For each of 17 point defects in crystals that contain aluminium, the table gives the distance to the site's neighbours and change in volume per atom as calculated with PET-OMat-S in UPET 0.3.1.

| crystal | crystal structure | defect | mean distance to neighbours (Å) | change in volume (%) |
|---|---|---|---|---|
| YAlO3 | Pnma | Pb-doped, cell of 40 atoms | 2.19 | 5.5 |
| VAlC2 | P3m1 | 12.5% Zn, +2% biaxial strain in the (0001) plane | 2.16 | −0.2 |
| AlSb | zinc blende | 6.25% Pb | 2.97 | 2.1 |
| Ti2AlRu | P4/mmm | 12.5% Ga | 2.90 | −0.1 |
| Al5GaN6 | R3 | 4.17% C | 1.92 | 1.0 |
| AlNi | P3m1 | 16.7% Fe | 2.64 | 0.8 |
| AlAs | rock salt | 6.25% Zn | 2.70 | 0.0 |
| AlInO3 | R32 | 12.5% Sn | 2.13 | −0.1 |
| NbAl3 | I4/mmm | 6.67% In | 2.90 | 2.1 |
| K8LiAlP4 | C2/m | 12.5% Ge | 2.51 | 2.1 |
| Al2GaP3 | Cm | 25% Zn | 2.38 | 0.4 |
| Li2VAlO4 | P2/m | Sn-doped, cell of 32 atoms | 2.09 | 4.4 |
| NbAlNi2 | Heusler | Mo-doped, cell of 32 atoms | 2.55 | −0.5 |
| CdAl2O4 | spinel | Cu-doped, cell of 28 atoms | 2.02 | −2.5 |
| Al2FeIr | Heusler | 25% Zn | 2.58 | 1.8 |
| Al3Rh | Cu3Au type | Mn-doped, cell of 32 atoms | 2.73 | −0.1 |
| Al5GaSb6 | Cm | 6.67% Si | 2.65 | −0.3 |

In this set, Pb-doped YAlO3 has the largest change in volume per atom and Cu-doped CdAl2O4 the smallest change in volume per atom, with values of 5.5 % and −2.5 %. Across the table, the change in volume per atom and the distance to the site's neighbours vary without a clear pattern between them.